Band gaps of crystals that contain oxygen

Table 1 gives calculated values of band gaps for 7 crystals that contain oxygen. The calculations used HSE06@PBE and were run in GPAW. All calculations start from structures that had been relaxed with PBE. The mean atomic mass is included for reference. It is obtained from the formula rather than computed.

```
crystal    structure  mean atomic mass (u)  band gap (eV)
Y2TaNbO8       P-4m2                    48          3.771
SiSbAsO7        P6_3                    34          3.876
GaSbO4        P3_121                    43          3.886
KNbO3            R3m                    36          4.277
RbLiTa2O6       Amm2                    55          4.282
KBe2BH2O3        R32                    13          5.986
Zr3HfO8         C2/c                    48          6.147
```

No systematic trend links the band gap to the mean atomic mass in this set. Zr3HfO8 shows the largest band gap in the table, with 6.147 eV. Y2TaNbO8 lies at the other end, with 3.771 eV. A similar band gap does not imply a similar mean atomic mass. KNbO3 and RbLiTa2O6 have band gaps of 4.277 eV and 4.282 eV but mean atomic masses of 36 u and 55 u.